## Calculated maximum atomic spin moment and degree of spin polarisation near the Fermi level for crystals of three elements

We calculated the maximum atomic spin moment and degree of spin polarisation near the Fermi level of 18 crystals of three elements with LDA, using CP2K 2026.2. The table shows the results. The calculations used crystal structures that had been relaxed beforehand with PBEsol. The mean atomic mass is taken from the formula, so it is not an output of the calculations.

```
crystal   structure  max. spin moment of an atom (μB)  mean atomic mass (u)  degree of spin polarisation (%)
VAgTe2         R-3m                             2.465                   104                               91
Cr2SbAs      Pmn2_1                             2.759                    75                               21
YMnGa        P4/nmm                             2.763                    71                               40
GaFe6Sn      P4/mmm                             2.371                    65                               55
CrGaCo2     Heusler                             1.651                    60                               92
FeCoNi         Imm2                             2.653                    58                               72
Fe3Co2Ni       Cmmm                             2.796                    57                               72
Fe2CoNi      P4/mmm                             2.809                    57                               74
Al2CoAg      P4/mmm                             0.483                    55                                1
V2Al3As3        R32                             1.313                    51                               34
AlFeCo2     Heusler                             2.829                    50                               50
Mg3V2As3        R32                             2.422                    50                                1
CuSnO3          R-3                             0.604                    46                              100
Zr2VN3         Immm                             1.202                    46                               27
V2SeO2       I4_1md                             1.220                    43                               15
FeNiB          Fmmm                             1.827                    42                               15
AlFe3B        Pm-3m                             1.510                    41                               73
TiCr3O6          R3                             2.763                    30                               99
```

A similar maximum atomic spin moment does not mean a similar degree of spin polarisation near the Fermi level here: Cr2SbAs and TiCr3O6 have 2.759 μB and 2.763 μB, but 21 % and 99 %. In this table, the maximum atomic spin moment and the degree of spin polarisation near the Fermi level show no clear relation.